The table below gives the distance to the site's neighbours, change in volume per atom and maximum gap near the Fermi level of 12 point defects in crystals that contain sulfur, calculated with PBEsol in VASP.

| crystal | crystal structure | defect | mean distance to neighbours (Å) | change in volume (%) | max. gap near the Fermi level (eV) |
|---|---|---|---|---|---|
| SnS2 | Fd-3m | 12.5% Al | 2.4379 | -2.77 | 0.82 |
| Al2PbS4 | Cccm | Zn-doped, cell of 28 atoms | 2.3391 | -1.36 | 2.51 |
| ZnS | R3m | 16.7% Cu | 2.2686 | -2.21 | 1.37 |
| MgCdSeS | P3m1 | Cu-doped, cell of 36 atoms | 2.3757 | -1.24 | 1.21 |
| K2MnS2 | Ibam | 12.5% Br | 2.7149 | 0.43 | 0.64 |
| Li2FeP2S6 | P312 | 16.7% Te | 2.4217 | 8.36 | 0.33 |
| CdS | zinc blende | Mg-doped, cell of 32 atoms | 2.4505 | -0.61 | 1.13 |
| ZrHfS4 | P2_1/m | Sb-doped, cell of 24 atoms | 2.6705 | 1.25 | 0.66 |
| Mg5SeS4 | I-4m2 | 25% P | 2.5939 | 1.53 | 1.53 |
| KAg2PS4 | I-42m | 12.5% Mg | 2.4809 | -0.42 | 1.18 |
| GaIn3S6 | R3 | Hg-doped, cell of 30 atoms | 2.7105 | 0.27 | 0.27 |
| Sr2MgSO6 | Fm-3m | Ag-doped, cell of 40 atoms | 2.1911 | 3.77 | 2.14 |

On balance, a larger maximum gap near the Fermi level goes with a smaller distance to the site's neighbours in this set. Mg5SeS4 with 25% P and Li2FeP2S6 with 16.7% Te illustrate an exception: the maximum gap near the Fermi level of Mg5SeS4 with 25% P (1.53 eV) is larger than that of Li2FeP2S6 with 16.7% Te (0.33 eV), but the distance to the site's neighbours of Mg5SeS4 with 25% P (2.5939 Å) is larger than that of Li2FeP2S6 with 16.7% Te (2.4217 Å). A mean maximum gap near the Fermi level of 1.63 eV is found for the 3 crystals that contain magnesium, and one of 0.99 eV for those that do not. The maximum gap near the Fermi level ranges from 0.27 eV for Hg-doped GaIn3S6 up to 2.51 eV for Zn-doped Al2PbS4.